### Crystals that contain aluminium: cohesive energies

Calculated cohesive energies of 10 crystals that contain aluminium (AFQMC, the unnamed code). Before these calculations, each structure was relaxed with HSE06. The formula alone gives the mean atomic mass. It is not a calculated result.

```
crystal    structure  cohesive energy (eV/atom)  mean atomic mass (u)
AlCuS2          R-3m                       4.24                  38.7
ZnAlAsSe         R3m                       3.38                  61.6
AlAgO2          R-3m                       5.19                  41.7
AlAgS2          P3m1                       4.00                  49.7
AlB2SbAs2       P3m1                       4.05                  53.4
AlB2SbP2        P3m1                       4.34                  38.7
AlCuO2          R-3m                       5.53                  30.6
AlAuS2          P3m1                       4.01                  72.0
ZnAlSbSe         R3m                       3.15                  73.3
AlCdAsS          R3m                       3.41                  61.6
```

The cohesive energy ranges from 3.15 eV/atom for ZnAlSbSe to 5.53 eV/atom for AlCuO2. A higher cohesive energy tends to go with a lower mean atomic mass, with some exceptions. Compared with AlCuS2, AlAgO2 has the higher cohesive energy (5.19 eV/atom against 4.24 eV/atom), yet its mean atomic mass of 41.7 u is higher than the 38.7 u of AlCuS2. For the 3 crystals that contain arsenic, the cohesive energy averages 3.61 eV/atom. The remaining crystals average 4.35 eV/atom.

Some of these crystals exist only on paper, and calculations of this kind do not show which can be made.